For 18 crystals that contain fluorine, the effective electron mass and mean nearest-neighbour distance were calculated with vdW-DF-cx using SIESTA, and the results are collected in the following table.

<table>
<tr><th>crystal</th><th>electron mass (mₑ)</th><th>mean nearest-neighbour distance (Å)</th></tr>
<tr><td>Na2BrF (P4/mmm)</td><td>0.4</td><td>2.7678</td></tr>
<tr><td>Na4BrF3 (Pm-3m)</td><td>0.5</td><td>2.6097</td></tr>
<tr><td>SrF2 (fluorite)</td><td>0.5</td><td>2.5005</td></tr>
<tr><td>PbF2 (Pnma)</td><td>0.9</td><td>2.4924</td></tr>
<tr><td>SrMgF4 (P4/nmm)</td><td>0.5</td><td>2.3246</td></tr>
<tr><td>Sc2Br3F3 (R3)</td><td>2.6</td><td>2.2710</td></tr>
<tr><td>Rb2NaRhF6 (Fm-3m)</td><td>1.9</td><td>2.2236</td></tr>
<tr><td>NaTl2RhF6 (Fm-3m)</td><td>1.0</td><td>2.2222</td></tr>
<tr><td>K2NaRhF6 (Fm-3m)</td><td>1.9</td><td>2.2060</td></tr>
<tr><td>MgF2 (fluorite)</td><td>0.5</td><td>2.1631</td></tr>
<tr><td>KScH2F2 (R3m)</td><td>7.1</td><td>2.1430</td></tr>
<tr><td>SnF4 (C2/c)</td><td>0.4</td><td>2.0584</td></tr>
<tr><td>ScInH2F2 (R3m)</td><td>0.3</td><td>2.0368</td></tr>
<tr><td>NaLi4F5 (I4/mmm)</td><td>0.8</td><td>2.0182</td></tr>
<tr><td>KAl2TlF8 (Cmmm)</td><td>0.7</td><td>1.9967</td></tr>
<tr><td>Li4AgF5 (I4/mmm)</td><td>0.9</td><td>1.9967</td></tr>
<tr><td>AlF3 (ReO3 type)</td><td>0.6</td><td>1.8175</td></tr>
<tr><td>CF4 (C2/c)</td><td>3.0</td><td>1.3521</td></tr>
</table>

The mean nearest-neighbour distance does not follow the effective electron mass in any evident way here.